**Effective hole mass and mean nearest-neighbour distance of crystals that contain silicon**

The table below lists the effective hole mass and mean nearest-neighbour distance of 12 crystals that contain silicon, calculated with PBE+D3 in CP2K.

```
crystal     structure  hole mass (mₑ)  mean nearest-neighbour distance (Å)
MgCdSi2As4        I-4            0.20                                2.434
Li2HgSiTe4      I-42m            0.29                                2.614
SiSn3C4         P-43m            0.51                                2.033
Si7SnC8          P3m1            0.62                                1.898
SiSnSe4            P2            0.96                                2.388
MgSiO3           Imm2            1.22                                1.827
SiS2               C2            1.29                                2.143
SiGeO4           Cmmm            1.36                                1.821
Si2GeSnO8        P2/m            1.45                                1.834
Si3CO8             C2            2.13                                1.533
SiO2             Fddd            2.32                                1.619
Si2GeSnO8          P3            2.34                                1.663
```

On the whole, the effective hole mass tended to be smaller where the mean nearest-neighbour distance was larger. An exception to this was found in SiSnSe4 compared with SiSn3C4: 2.388 Å against 2.033 Å for the mean nearest-neighbour distance, which is larger for SiSnSe4, but 0.96 mₑ against 0.51 mₑ for the effective hole mass, which is larger for SiSnSe4. The largest mean nearest-neighbour distance in the table was found for Li2HgSiTe4, at 2.614 Å. The smallest mean nearest-neighbour distance was that of Si3CO8, at 1.533 Å.